### Computed formation energy and mean nearest-neighbour distance for a set of crystals of space group Cm

Calculations with r2SCAN in VASP provide the formation energy and mean nearest-neighbour distance of 11 crystals of space group Cm, which are set out in the table below.

```
crystal        formation energy (eV/atom)  mean nearest-neighbour distance (Å)
Ga4Te2SeS3                          -0.68                                2.369
Zn3CdHg2Se3S3                       -0.60                                2.454
CoNi4Pt2RuSi8                       -0.54                                2.316
Ga6As5P                             -0.46                                2.422
In6SbAs3P2                          -0.34                                2.612
Ta3W3C5                             -0.29                                2.163
In6Sb5As                            -0.26                                2.775
Ge3Sn2                               0.04                                2.535
Ga4Sb3As2N3                          0.07                                2.156
Si8GeSn3                             0.24                                2.422
GeC7                                 0.69                                1.602
```

For the crystals considered here, knowing the formation energy says little about the mean nearest-neighbour distance, as no consistent relation between them can be seen. The largest mean nearest-neighbour distance in the table is found for In6Sb5As, namely 2.775 Å, and the smallest for GeC7, namely 1.602 Å.